# Table of Debye temperature and mean nearest-neighbour distance for crystals of space group P-4m2

This table lists the Debye temperature and mean nearest-neighbour distance of 8 crystals of space group P-4m2. All values were calculated with SevenNet-l3i5 in SevenNet.

| crystal | elastic Debye temperature (K) | mean nearest-neighbour distance (Å) |
|---|---|---|
| AlBP2 | 621 | 2.05 |
| FeCoNi3Pd3 | 343 | 2.57 |
| LiInSe2 | 202 | 2.59 |
| TiFeNi3Pd3 | 359 | 2.60 |
| MnCoCu3Pd3 | 304 | 2.63 |
| MnCoPd3Pt3 | 312 | 2.75 |
| In2SbAs | 180 | 2.76 |
| Th2AsPTe2 | 185 | 3.08 |

Crystals with a higher Debye temperature tend to have a smaller mean nearest-neighbour distance. MnCoPd3Pt3 and LiInSe2 break the pattern. MnCoPd3Pt3 has the higher Debye temperature, at 312 K against 202 K. Its mean nearest-neighbour distance, 2.75 Å, is larger than the 2.59 Å of LiInSe2. Th2AsPTe2 has the largest mean nearest-neighbour distance in the table, at 3.08 Å. AlBP2 has the smallest mean nearest-neighbour distance, at 2.05 Å.